**Calculated gap between filled and empty levels and defect formation energy for tellurium vacancies**

The table below lists the gap between filled and empty levels and defect formation energy of 8 tellurium vacancies. All values were calculated with PBE+D3(BJ) in Quantum ESPRESSO.

| crystal | crystal structure | defect | gap between filled and empty levels (eV) | defect formation energy (eV) |
|---|---|---|---|---|
| Te | P3_121 | Te vacancy, cell of 26 atoms | 0.0 | 1.052 |
| Sb4Te5Se | C2/m | Te vacancy (site 2 of 3), cell of 29 atoms | 0.2 | 1.466 |
| Bi2Sb2Te5S | C2/m | Te vacancy (next to 4 Bi and 2 Sb), cell of 29 atoms | 0.0 | 1.593 |
| Sb2Te2Se | R3m | Te vacancy (3-fold site), cell of 34 atoms | 0.1 | 1.599 |
| Sb4Te3Se3 | C2/m | Te vacancy (6-fold site), cell of 29 atoms | 0.0 | 1.608 |
| Bi2Te2Se | R-3m | Te vacancy, cell of 34 atoms | 0.4 | 1.619 |
| In4Te2SeS | P3m1 | Te vacancy (site 1 of 2), cell of 31 atoms | 0.3 | 1.774 |
| Bi3SbTe6 | R3m | Te vacancy (site 2 of 6), cell of 29 atoms | 0.4 | 1.972 |

Crystals with a higher defect formation energy tended to have a larger gap between filled and empty levels as well. This did not hold for the Te vacancy in Sb4Te3Se3 and the Te vacancy in Sb4Te5Se. The defect formation energy of the Te vacancy in Sb4Te3Se3 was higher, 1.608 eV against 1.466 eV, yet its gap between filled and empty levels was smaller, 0.0 eV against 0.2 eV. The Te vacancy in Bi3SbTe6 had the highest defect formation energy of all the crystals, 1.972 eV, whereas the defect formation energy of the Te vacancy in Te was the lowest, 1.052 eV. The Te vacancy in Bi2Sb2Te5S (1.593 eV) and the Te vacancy in Bi2Te2Se (1.619 eV) were nearly matched in defect formation energy, but not in gap between filled and empty levels, where the Te vacancy in Bi2Sb2Te5S had 0.0 eV and the Te vacancy in Bi2Te2Se had 0.4 eV. The defect energies were for neutral defects, with atoms exchanged with the pure elements.